Results for crystals that contain germanium: formation energy, maximum atomic spin moment and volume per atom

Below: formation energy, maximum atomic spin moment and volume per atom for 9 crystals that contain germanium, as calculated with PBE in VASP. Mean atomic masses were taken from the formulas, not from the calculations.

```
crystal      structure  formation energy (eV/atom)  max. spin moment of an atom (μB)  mean atomic mass (u)  volume per atom (Å³)
Ti3Co2SiGe2       Cmcm                      -0.592                               0.0                  54.4                  14.3
YNiGe3            Cmmm                      -0.580                               0.0                  73.1                  18.2
Y4Ni9Ge5          R-3m                      -0.564                               0.0                  69.3                  15.3
YNi4SiGe          Pnma                      -0.550                               0.0                  60.6                  13.8
Ta3Co3SiGe2     P2_1/m                      -0.495                               0.0                  99.2                  13.9
LaMn6Ge4P2        Cmcm                      -0.254                               2.2                  63.2                  14.6
MnRu2Ge        Heusler                      -0.249                               3.0                  82.4                  13.5
Ca4Mn5Ge6       Cmc2_1                      -0.233                               3.5                  58.1                  20.9
Li2MnAg2Ge3      Pn-3m                       0.066                               4.0                  62.8                  16.8
```

A larger maximum atomic spin moment tended to go with a higher formation energy in this table. For the 4 crystals that contain manganese, the mean formation energy came to -0.168 eV/atom. For the remaining crystals it came to -0.556 eV/atom. With PBE, calculated volumes usually came out a little large and the densities correspondingly a little low.